Computed maximum gap near the Fermi level and maximum atomic spin moment, point defects in crystals that contain chlorine

Below are 9 point defects in crystals that contain chlorine with their maximum gap near the Fermi level and maximum atomic spin moment, all calculated with LDA using VASP 6.6.1. All crystal structures had first been relaxed with r2SCAN.

| crystal | crystal structure | defect | max. gap near the Fermi level (eV) | max. spin moment of an atom (μB) |
|---|---|---|---|---|
| Hg3S2Cl2 | I2_13 | 12.5% Se | 0.93 | 0.4 |
| K2PtCl4 | P4/mmm | K vacancy, cell of 27 atoms | 1.73 | 0.1 |
| SrBiClO2 | Cmcm | 25% Se | 2.72 | 0.3 |
| CaCl2O4 | – | Ca vacancy, sheet, cell of 27 atoms | 2.79 | 0.1 |
| Cs3BrCl2 | P-3m1 | O-doped, cell of 24 atoms | 3.04 | 0.7 |
| Ac2BrClO2 | P4mm | Se-doped, cell of 24 atoms | 3.34 | 0.4 |
| ThCl4 | I4_1/amd | Cl vacancy, cell of 29 atoms | 3.54 | 0.3 |
| KClO3 | P2_1/m | Te-doped, cell of 40 atoms | 4.40 | 0.2 |
| BaClF | P4/nmm | Ba vacancy, cell of 23 atoms | 5.74 | 0.2 |

The Ba vacancy in BaClF has the largest maximum gap near the Fermi level in the table, 5.74 eV. Hg3S2Cl2 with 12.5% Se has the smallest maximum gap near the Fermi level, 0.93 eV. Across this table, maximum atomic spin moment and maximum gap near the Fermi level vary without a clear connection.